## Calculated mean nearest-neighbour distance and density for crystals of space group C2/m that contain copper

I calculated the mean nearest-neighbour distance and density for 11 crystals of space group C2/m that contain copper with LDA, using VASP 6.6.1, and put the results in the table below. The mean atomic mass doesn't come out of the calculations at all. It is fixed by the formula.

```
crystal     mean atomic mass (u)  mean nearest-neighbour distance (Å)  density (g/cm³)
NiCu                          61                                2.417             9.72
NiCu4                         63                                2.459             9.69
NiCu5                         63                                2.469             9.68
GaCo2CuO4                     39                                1.883             6.74
AlInCu2O4                     42                                1.867             6.02
ScInCu2O4                     44                                1.881             5.69
AlCu                          45                                2.423             5.67
Li3Cu2SbO6                    30                                1.987             5.43
Be3Cu                         23                                2.189             4.48
Li2CuO2                       22                                1.865             3.93
Li5CuCl6                      26                                2.469             2.81
```

Going up in density, the mean atomic mass mostly goes up as well: a higher density tends to come with a higher mean atomic mass. One exception is GaCo2CuO4 compared with AlCu: the density of GaCo2CuO4 is higher (6.74 g/cm³ against 5.67 g/cm³), but its mean atomic mass is lower, at 39 u against 45 u. Even though its atoms are heavier, AlCu comes out less dense than GaCo2CuO4. The reason is the volume per atom, 13.3 Å³ for AlCu versus 9.7 Å³ for GaCo2CuO4. Since density is mean atomic mass divided by that volume, the extra room more than cancels the extra mass.